Calculations with PBE in FLEUR provide the densities of states near the Fermi level of the 12 crystals of two elements gathered in the table below. All structures had first been relaxed with PBEsol, and the present calculations were carried out on these relaxed structures. Of the quantities in the table, only the mean atomic mass is not a calculated result, being given by the formula of each crystal.

```
crystal  structure  DOS within 0.2 eV of the Fermi level (states/eV per atom)  mean atomic mass (u)
VO2         rutile                                                       0.48                 27.65
In3Sn2        Fmmm                                                       0.51                116.38
WMo           Imma                                                       0.52                139.90
Hf2Ag       I4/mmm                                                       0.42                154.95
Co2Cu         C2/m                                                       0.88                 60.47
NiAs     NiAs type                                                       0.56                 66.81
PtTe     NiAs type                                                       0.56                161.34
PtS2          Pnnm                                                       0.42                 86.40
Al2Cu       I4/mmm                                                       0.36                 39.17
CoAg2    CdI2 type                                                       0.82                 91.56
Zn2Bi     P6_3/mmc                                                       0.46                113.25
CoPt          Imm2                                                       1.04                127.01
```

Among these crystals the density of states near the Fermi level is highest for CoPt, at 1.04 states/eV per atom, and lowest for Al2Cu, at 0.36 states/eV per atom. In this table the mean atomic mass does not follow the density of states near the Fermi level in any evident manner. Averaged over the 3 crystals that contain cobalt, the density of states near the Fermi level comes to 0.91 states/eV per atom, compared with 0.48 states/eV per atom for the remainder.